For 7 point defects in crystals that contain niobium, the gap between filled and empty levels and maximum atomic spin moment given here were calculated with PBEsol, using SIESTA. All structures used here had first been relaxed with PBE.

| crystal | crystal structure | defect | gap between filled and empty levels (eV) | max. spin moment of an atom (μB) |
|---|---|---|---|---|
| LaNbO4 | I4_1/a | Sr-doped, cell of 24 atoms | 0.00 | 0.1 |
| Li2TaNbO6 | R3 | F interstitial, cell of 41 atoms | 0.00 | 0.2 |
| YNbSi2O8 | I-4 | B-doped, cell of 24 atoms | 0.00 | 0.2 |
| NbTl3Se2S2 | Fmm2 | S-on-Tl antisite (6-fold site), cell of 32 atoms | 0.03 | 0.3 |
| Li16Nb2N8O | R-3 | N interstitial, cell of 28 atoms | 0.66 | 0.4 |
| YNbO4 | P2/c | N-doped, cell of 24 atoms | 0.69 | 0.6 |
| TaNbO5 | Pmc2_1 | 5% N | 0.86 | 0.7 |

The gap between filled and empty levels and the maximum atomic spin moment tend to rise together: a larger gap between filled and empty levels usually comes with a larger maximum atomic spin moment.